## Crystals of three elements: net spin moment per atom and volume per atom

PBE+U calculations in VASP supplied the net spin moment per atom and volume per atom of the 9 crystals of three elements in the following table. Only the mean atomic mass is not a computed value. It is given by the formula of each crystal.

| crystal | structure | net moment per atom (μB) | mean atomic mass (u) | volume per atom (Å³) |
|---|---|---|---|---|
| EuGe2P2 | P4_2mc | 1.40 | 71.8 | 23.67 |
| Eu2Zn3Hg6 | R-3c | 1.32 | 154.9 | 24.30 |
| GdAl7Ag3 | R-3c | 0.65 | 60.9 | 18.60 |
| Eu2Lu3Si3 | P6_3/mcm | 1.80 | 114.1 | 25.62 |
| EuIn4Cu | Cmcm | 0.00 | 112.5 | 24.68 |
| Eu5Ge2Bi2 | Cmce | 4.02 | 147.0 | 33.55 |
| Ca2NiF6 | Cmce | 0.22 | 28.1 | 13.21 |
| Eu3Hf2S7 | Cccm | 1.75 | 86.4 | 25.22 |
| Gd5Cu2Hg | I4/mcm | 4.93 | 139.2 | 26.31 |

Sorting the table by volume per atom shows the net spin moment per atom increasing for the most part. EuIn4Cu and EuGe2P2 do not fit the pattern. With 24.68 Å³, EuIn4Cu has a larger volume per atom than EuGe2P2 with 23.67 Å³, yet the net spin moment per atom of EuIn4Cu (0.00 μB) is smaller than that of EuGe2P2 (1.40 μB). Dividing the table by whether the crystals contain europium gives a mean volume per atom of 26.17 Å³ for the 6 that do and 19.37 Å³ for those that do not.